Below are the work function and density of states near the Fermi level of 7 films with (311) faces, obtained from HSE06 calculations in the unnamed code. The calculations rest on structures relaxed earlier with r2SCAN.

| crystal | crystal structure | film | work function (eV) | DOS within 0.2 eV of the Fermi level (states/eV per atom) |
|---|---|---|---|---|
| InPt3(311) | Cu3Au type | 3.6 Å | 4.79 | 0.31 |
| Ni3Si(311) | Cu3Au type | 7.3 Å | 4.66 | 0.48 |
| VIr3(311) | Cu3Au type | 3.4 Å | 4.62 | 0.74 |
| Ni3Ge(311) | Cu3Au type | 6.4 Å | 4.59 | 0.47 |
| GaFe3(311) | Cu3Au type | 4.3 Å | 4.49 | 0.27 |
| Al2Pt(311) | antifluorite | 3.6 Å | 4.24 | 0.59 |
| Fe3Pt(311) | Cu3Au type | 6.6 Å | 4.24 | 0.29 |

Knowing the work function of a crystal in this set says little about its density of states near the Fermi level.